# Computed mean nearest-neighbour distance and effective electron mass of crystals of space group Imm2

I calculated the mean nearest-neighbour distance and effective electron mass of 15 crystals of space group Imm2 with PBE, using VASP, and collected the results in the following table.

| crystal | mean nearest-neighbour distance (Å) | electron mass (mₑ) |
|---|---|---|
| Mg2HgTe3 | 2.827 | 0.1 |
| Mg4Te2SeS | 2.704 | 0.3 |
| Cd7Te2Se2S3 | 2.640 | 0.1 |
| Hg4PbS5 | 2.621 | 0.6 |
| Mg5TeSeS3 | 2.527 | 0.2 |
| Ga3In2AsP4 | 2.463 | 0.1 |
| Al2In3P5 | 2.450 | 0.1 |
| AlGaTlP3 | 2.432 | 0.1 |
| LuAlGaN3 | 2.096 | 0.2 |
| KLi2AuO2 | 2.078 | 0.4 |
| Ti2Pb4Sb2O13 | 2.061 | 0.3 |
| HfAl2PbO6 | 1.980 | 1.1 |
| Li3GeC2 | 1.882 | 0.8 |
| SiGeO4 | 1.648 | 0.6 |
| NaLi2N3O6 | 1.524 | 4.3 |

When the crystals were compared, those with a larger effective electron mass mostly had a smaller mean nearest-neighbour distance. This did not hold for Mg4Te2SeS and AlGaTlP3. The effective electron mass of Mg4Te2SeS was larger, 0.3 mₑ against 0.1 mₑ, yet its mean nearest-neighbour distance was larger, 2.704 Å against 2.432 Å.